# Calculated transverse speed of sound and maximum zone-centre phonon frequency without LO shift for crystals that contain zinc

The table below lists 9 crystals that contain zinc with their transverse speed of sound and maximum zone-centre phonon frequency without LO shift. All values were calculated with r2SCAN in the unnamed plane-wave code.

```
crystal        structure  transverse speed of sound (km/s)  max. phonon at Γ, no LO shift (cm⁻¹)
MgZnSn4O10          Amm2                              3.28                                   753
HfZn2SiO6             R3                              3.94                                   809
ZnO             wurtzite                              2.71                                   546
Sr2ZnAsP          Cmc2_1                              2.60                                   260
Zn2Ge       antifluorite                              1.84                                   163
ZnO               P6_3mc                              2.69                                   563
ZnBe3Te2S2           R3m                              3.18                                   598
NbZn2        cubic Laves                              3.41                                   330
Ac2ZnSn          Heusler                              1.49                                   110
```

HfZn2SiO6 has the highest maximum zone-centre phonon frequency without LO shift of all entries (809 cm⁻¹), while Ac2ZnSn has the lowest (110 cm⁻¹). Crystals with a higher maximum zone-centre phonon frequency without LO shift mostly have a higher transverse speed of sound as well. An exception: ZnO (P6_3mc) has a maximum zone-centre phonon frequency without LO shift of 563 cm⁻¹ and NbZn2 one of 330 cm⁻¹, so the maximum zone-centre phonon frequency without LO shift of ZnO (P6_3mc) is higher. Even so, the transverse speed of sound of ZnO (P6_3mc) (2.69 km/s) is lower than that of NbZn2 (3.41 km/s).